### Table of maximum shift of a host atom and outward shift of the neighbours for point defects in crystals that contain arsenic

For 16 point defects in crystals that contain arsenic, the maximum shift of a host atom and outward shift of the neighbours were calculated with r2SCAN, using VASP, and are collected in the table.

\begin{tabular}{lrrrr}
\hline
crystal & crystal structure & defect & max. shift of a host atom (Å) & mean outward shift of neighbours (Å) \\
\hline
AlGa2As3 & I-4m2 & Ga vacancy, cell of 29 atoms & 0.10 & -0.102 \\
AlInAs2 & R3m & Al-on-As antisite (next to 1 Al and 3 In), cell of 28 atoms & 0.18 & 0.021 \\
CuAsS & Pnma & S vacancy, cell of 23 atoms & 0.49 & 0.258 \\
InAs & zinc blende & As vacancy, cell of 31 atoms & 0.26 & -0.265 \\
BAs & – & As-on-B antisite, sheet, cell of 32 atoms & 0.64 & 0.039 \\
Al2Ga6AsP7 & P3m1 & Ga vacancy (site 5 of 6), cell of 47 atoms & 0.31 & -0.157 \\
Ga2In2AsP3 & R3m & In-on-As antisite, cell of 32 atoms & 0.23 & 0.105 \\
In3AsP2 & Pmm2 & P vacancy (site 1 of 3), cell of 23 atoms & 0.26 & -0.231 \\
In5As4P & R3m & As vacancy (site 1 of 4), cell of 29 atoms & 0.33 & -0.309 \\
In4As3P & R3m & As vacancy (site 3 of 3), cell of 31 atoms & 0.31 & -0.171 \\
RbZn4As3 & P4/mmm & Zn vacancy, cell of 31 atoms & 0.18 & -0.091 \\
AlGa3Sb2As2 & Pmm2 & Sb-on-Al antisite (next to 4 Sb), cell of 32 atoms & 0.35 & 0.238 \\
GaAlAs2 & Cm & As vacancy (site 2 of 6), cell of 35 atoms & 0.35 & -0.217 \\
GaInAs2 & P-4m2 & In vacancy, cell of 31 atoms & 0.33 & -0.282 \\
AlGaIn2As4 & R3m & As vacancy (next to 1 Ga and 3 In), cell of 31 atoms & 0.37 & -0.167 \\
Ta2Nb2AsP3 & Cm & Ta vacancy (next to 6 P), cell of 23 atoms & 0.06 & 0.004 \\
\hline
\end{tabular}

Across the table, the outward shift of the neighbours shows no clear dependence on the maximum shift of a host atom.